Below are 14 crystals of space group Pmm2. For each, maximum zone-centre phonon frequency without LO shift, volume per atom and minimum optical phonon frequency were computed with PBE in CP2K.

```
crystal    max. phonon at Γ, no LO shift (cm⁻¹)  volume per atom (Å³)  min. optical phonon at Γ (cm⁻¹)
HfTiPb2O6                                   706                13.835                           -46.08
CdGeCS                                      661                18.524                            94.93
MoGeSnC                                     581                19.987                            20.48
WMoN2                                       574                10.225                           100.07
AlGaPN                                      547                15.559                           121.93
GaInSbN                                     487                22.027                           -25.34
SiGe                                        463                22.092                            77.70
YCuSO                                       453                17.449                            71.05
BaCaIN                                      397                34.487                            26.10
Zr2TeN                                      343                18.726                            97.86
ZnCdSeS                                     251                24.957                           -90.97
SrHf7                                       176                24.213                            50.22
ZrHf2Nb                                     148                21.755                            26.80
PbSnS2                                      127                26.531                           -78.21
```

Crystals with a larger volume per atom tend to have a lower maximum zone-centre phonon frequency without LO shift. Compare BaCaIN with ZrHf2Nb. The volume per atom is 34.487 Å³ for BaCaIN and 21.755 Å³ for ZrHf2Nb. The maximum zone-centre phonon frequency without LO shift is 397 cm⁻¹ and 148 cm⁻¹. So BaCaIN has the larger volume per atom and yet the higher maximum zone-centre phonon frequency without LO shift. Slightly large volumes and slightly low densities are usual for PBE. Read negative frequencies as imaginary ones. Any imaginary mode shows that this form of the structure is not stable. Whether each of these crystals can be made is not shown by such calculations. Some are purely hypothetical.